This entry gives the calculated shear modulus and bulk modulus for 10 crystals of three elements, obtained with MACE-MPA-0 in MACE.

```
crystal	shear modulus (GPa)	bulk modulus (GPa)
MnFeB8 (P2/m)	193.2	241
Zr5C2N3 (I4/mmm)	163.7	256
ZrGe3O8 (Cmmm)	104.0	184
BaEuO2 (P4/mmm)	45.5	74
Ti5NbO10 (Amm2)	32.7	141
Ni2AuSn (P4_2/mmc)	32.0	143
BeHgS2 (R3m)	24.3	62
InNiSn (I4/mmm)	22.8	69
Ag3I2Br (P-3m1)	8.7	36
Cs2MoCl6 (Fm-3m)	3.4	6
```

Of all entries, MnFeB8 has the highest shear modulus (193.2 GPa) and Cs2MoCl6 the lowest shear modulus (3.4 GPa). In most pairs of crystals, the one with the higher bulk modulus also has the higher shear modulus. Compared with BaEuO2, Ni2AuSn has a higher bulk modulus (143 GPa against 74 GPa) and still a shear modulus that is lower (32.0 GPa against 45.5 GPa).